## Calculated change in volume per atom, distance to the site's neighbours and maximum gap near the Fermi level for point defects in crystals that contain germanium

Here are 11 point defects in crystals that contain germanium, each with its change in volume per atom, distance to the site's neighbours and maximum gap near the Fermi level as calculated by PBE. The calculations were run in Quantum ESPRESSO.

```
crystal     crystal structure                      defect  change in volume (%)  mean distance to neighbours (Å)  max. gap near the Fermi level (eV)
MgGeO3                   C2/c                      25% Li                -0.050                             2.14                                2.36
SiGeO4                   Cmmm                      25% Sb                 8.961                             2.06                                1.27
SiGe                       Pm                    16.7% Sb                 4.641                             2.64                                0.43
Si3Ge                      Pm  Ga-doped, cell of 24 atoms                 0.706                             2.42                                0.28
Si5GeN8                   I-4  Al-doped, cell of 28 atoms                 1.513                             1.89                                3.12
Ge2SiN4                P2_1/m   C-doped, cell of 28 atoms                 1.145                             1.86                                1.60
HfTiGe2O8                Cmmm  Sb-doped, cell of 24 atoms                 3.760                             2.04                                1.24
Li6MoGeO8                  P2                     6.25% F                 0.532                             2.14                                1.58
Si3GeSn2N8                 Pm                     6.25% C                 1.131                             1.97                                0.82
Si3GeO8                  P2/m                     8.33% B                 0.913                             1.95                                3.40
SiGe3O8                  Cmmm  In-doped, cell of 48 atoms                 3.831                             2.09                                1.72
```

The change in volume per atom ranges from -0.050 % for MgGeO3 with 25% Li up to 8.961 % for SiGeO4 with 25% Sb. There is no evident pattern connecting the maximum gap near the Fermi level with the change in volume per atom among these crystals.